The table lists change in volume per atom and distance to the site's neighbours for 11 point defects in crystals that contain carbon, calculated with PET-OMat-S in UPET.

```
crystal,crystal structure,defect,change in volume (%),mean distance to neighbours (Å)
GeB12C2,Cm,"Hg-doped, cell of 30 atoms",6.0,2.34
SiGe2C,R3m,25% Ga,3.5,2.27
TaNbCN,P-6,11.1% P,2.5,2.40
SiC,zinc blende,"S-doped, cell of 54 atoms",1.6,2.20
Sc4C3,I-43d,"Sb-doped, cell of 28 atoms",1.2,2.21
Ti3AlC2,P6_3/mmc,8.33% B,0.8,2.19
V3Al2WC2,P3m1,"Mo-doped, cell of 32 atoms",0.7,2.09
Co2C,Pnnm,"12.5% N, +3.6% biaxial strain in the (001) plane",0.0,1.91
TiNbAlC,P-3m1,"Ta-doped, cell of 32 atoms",-0.1,2.16
Hf3GaC,Cmcm,5.56% Mn,-1.2,2.15
TaSiC2,P3m1,25% B,-3.7,1.79
```

Of all entries, TaNbCN with 11.1% P shows the largest distance to the site's neighbours (2.40 Å) and TaSiC2 with 25% B the smallest (1.79 Å). The table shows a tendency for distance to the site's neighbours to follow change in volume per atom. Crystals with a larger change in volume per atom mostly have a larger distance to the site's neighbours. The tendency does not hold for Mo-doped V3Al2WC2 and Ta-doped TiNbAlC. Despite a larger change in volume per atom (0.7 % against -0.1 %), Mo-doped V3Al2WC2 has a smaller distance to the site's neighbours, 2.09 Å against 2.16 Å.